### Results for crystals that contain potassium, band gaps

For 11 crystals that contain potassium I computed the band gaps with LDA in GPAW, and the results are collected in the table below. Before these calculations, all structures had been relaxed with PBEsol. The mean atomic mass given in the table is derived from the formula alone.

```
crystal           structure  band gap (eV)  mean atomic mass (u)
K2SeBr6               Fm-3m           1.40                  70.7
K2ZnF4               I4/mmm           4.13                  31.4
K2PtI4               P4/mmm           1.04                 111.6
K2Hg2SbAs             P-6m2           0.00                 112.7
KHgAs3O6                 R3           1.39                  50.9
K2CaC2O6               R-3m           4.24                  21.7
KNbO3      cubic perovskite           1.49                  36.0
K5Sr2Sb3             I4/mmm           0.45                  73.6
K3Sb               P6_3/mmc           0.34                  59.8
KSe3I                   R3m           0.81                  80.6
KLaHfNbO6             F-43m           0.00                  54.5
```

Averaged over the 3 entries that contain antimony, the band gap is 0.26 eV, while the remaining crystals average 1.81 eV. On the whole, a larger band gap goes along with a lower mean atomic mass in this set. This does not hold for K2PtI4 and KLaHfNbO6: the band gap of K2PtI4 is larger (1.04 eV compared with 0.00 eV), but its mean atomic mass is higher, 111.6 u against 54.5 u.

With LDA, calculated band gaps usually come out smaller than measured values. These results do not show whether each crystal can be made in practice, and some of them exist only on paper.